We calculated the distance to the site's neighbours and change in volume per atom of 9 point defects in crystals that contain zinc with CHGNet 0.3.0, running the chgnet package, and the values are set out in the table below.

| crystal | crystal structure | defect | mean distance to neighbours (Å) | change in volume (%) |
|---|---|---|---|---|
| ZnS | zinc blende | Cd-doped, cell of 32 atoms | 2.51 | 1.571 |
| Zn2SnO4 | Imma | Sb-doped, cell of 28 atoms | 2.07 | 1.017 |
| InGaZnO4 | R3m | Si-doped, cell of 28 atoms | 1.78 | -1.378 |
| ZnSnO3 | R-3 | 25% In | 2.25 | 4.233 |
| ZnTe | zinc blende | I-doped, cell of 32 atoms | 2.86 | 0.603 |
| Mg4Zn3O7 | R3m | 14.3% N | 2.14 | 0.880 |
| Mg2Zn3S5 | R3m | N-doped, cell of 30 atoms | 2.03 | -3.071 |
| ZnO | wurtzite | 25% Mg | 1.99 | -0.330 |
| MgZnO2 | P3m1 | Ni-doped, cell of 36 atoms | 2.01 | 0.022 |

As a tendency, the distance to the site's neighbours increased along with the change in volume per atom across the table. An exception was found in Sb-doped Zn2SnO4 and I-doped ZnTe. Although the change in volume per atom was larger for Sb-doped Zn2SnO4 (1.017 %) than for I-doped ZnTe (0.603 %), the distance to the site's neighbours of Sb-doped Zn2SnO4 was smaller: 2.07 Å against 2.86 Å. The values of the distance to the site's neighbours spanned the range between Si-doped InGaZnO4, with 1.78 Å, and I-doped ZnTe, with 2.86 Å.